Gathered in the table are 8 crystals of space group P-6m2 that contain hydrogen, together with their density and mean nearest-neighbour distance as calculated with GPAW 26.7.0 using PBE. The mean atomic mass requires no calculation, since it is fixed by the formula of each crystal.

```
crystal,density (g/cm³),mean nearest-neighbour distance (Å),mean atomic mass (u)
Cs3HBr2,3.416,3.54,93.26
BaScSiH,3.860,2.54,52.84
BaYSiH,4.198,2.63,63.83
BaScGeH,4.606,2.55,63.98
VGeH,6.458,2.10,41.53
V4Ge3SnH4,6.698,2.10,45.37
V4GeSn3H4,7.137,2.16,53.05
VSnH,7.340,2.20,56.89
```

In most of these crystals a higher density is matched by a smaller mean nearest-neighbour distance, although this holds as a tendency rather than a rule. One departure from the trend concerns VSnH and VGeH. Although the density of VSnH is higher, at 7.340 g/cm³ compared with 6.458 g/cm³, its mean nearest-neighbour distance is larger, 2.20 Å against 2.10 Å.

Because PBE tends to give slightly larger volumes than those measured, the densities derived from it are usually slightly too low.